# On the minimum direct gaps of crystals of two elements

Collected below are the minimum direct gaps of 7 crystals of two elements, obtained from optB88-vdW calculations carried out with CP2K. Geometries were taken from an earlier relaxation with PBEsol. Only the mean atomic mass is independent of the calculations. It is obtained from the formula of each crystal.

```json
[
  {"crystal": "ZnF2", "structure": "rutile", "minimum direct gap (eV)": 3.57, "mean atomic mass (u)": 34.5},
  {"crystal": "FeS2", "structure": "Pnnm", "minimum direct gap (eV)": 1.36, "mean atomic mass (u)": 40.0},
  {"crystal": "In2O3", "structure": "R-3c", "minimum direct gap (eV)": 1.21, "mean atomic mass (u)": 55.5},
  {"crystal": "RuSi", "structure": "P2_13", "minimum direct gap (eV)": 0.33, "mean atomic mass (u)": 64.6},
  {"crystal": "SnC", "structure": "wurtzite", "minimum direct gap (eV)": 1.69, "mean atomic mass (u)": 65.4},
  {"crystal": "HfO2", "structure": "Pca2_1", "minimum direct gap (eV)": 4.74, "mean atomic mass (u)": 70.2},
  {"crystal": "Bi2O3", "structure": "P-42_1c", "minimum direct gap (eV)": 1.48, "mean atomic mass (u)": 93.2}
]
```

No clear relation between mean atomic mass and minimum direct gap emerges from this table.